### Crystals that contain tin: net spin moment per atom and density of states near the Fermi level

Below you'll find 12 crystals that contain tin with their net spin moment per atom and density of states near the Fermi level. These are calculated values. The method was PBE, run in VASP. I took structures that had already been relaxed with PBEsol.

```json
[
  {"crystal": "MnCu2SnS4 (I-42m)", "net moment per atom (μB)": 0.61, "DOS within 0.2 eV of the Fermi level (states/eV per atom)": 0.138},
  {"crystal": "MnAu2SnS4 (I-42m)", "net moment per atom (μB)": 0.58, "DOS within 0.2 eV of the Fermi level (states/eV per atom)": 0.229},
  {"crystal": "CoAg2SnS4 (I-42m)", "net moment per atom (μB)": 0.37, "DOS within 0.2 eV of the Fermi level (states/eV per atom)": 0.349},
  {"crystal": "MnHg2Sn2 (Fmmm)", "net moment per atom (μB)": 0.18, "DOS within 0.2 eV of the Fermi level (states/eV per atom)": 0.366},
  {"crystal": "TiSi2SnC2 (P3m1)", "net moment per atom (μB)": 0.06, "DOS within 0.2 eV of the Fermi level (states/eV per atom)": 0.412},
  {"crystal": "Mn2GaCo4Sn (R-3m)", "net moment per atom (μB)": 1.14, "DOS within 0.2 eV of the Fermi level (states/eV per atom)": 0.435},
  {"crystal": "MnNi2Sn (Heusler)", "net moment per atom (μB)": 0.99, "DOS within 0.2 eV of the Fermi level (states/eV per atom)": 0.656},
  {"crystal": "NbMnSn2 (P2_1)", "net moment per atom (μB)": 0.67, "DOS within 0.2 eV of the Fermi level (states/eV per atom)": 0.689},
  {"crystal": "Cr4Sn2CN (P-3m1)", "net moment per atom (μB)": 0.44, "DOS within 0.2 eV of the Fermi level (states/eV per atom)": 0.812},
  {"crystal": "MnOsSn (P6_3/mmc)", "net moment per atom (μB)": 1.04, "DOS within 0.2 eV of the Fermi level (states/eV per atom)": 0.845},
  {"crystal": "YRu3Sn2 (P6/mmm)", "net moment per atom (μB)": 0.13, "DOS within 0.2 eV of the Fermi level (states/eV per atom)": 0.981},
  {"crystal": "Co5CuSn2 (Pmm2)", "net moment per atom (μB)": 0.61, "DOS within 0.2 eV of the Fermi level (states/eV per atom)": 1.442}
]
```

The density of states near the Fermi level of Co5CuSn2 is the highest here, 1.442 states/eV per atom. The density of states near the Fermi level of MnCu2SnS4 is the lowest, 0.138 states/eV per atom. I see no clear relation between density of states near the Fermi level and net spin moment per atom in this table. For the 3 crystals that contain sulfur, I get a mean density of states near the Fermi level of 0.239 states/eV per atom. The remaining ones give 0.738 states/eV per atom.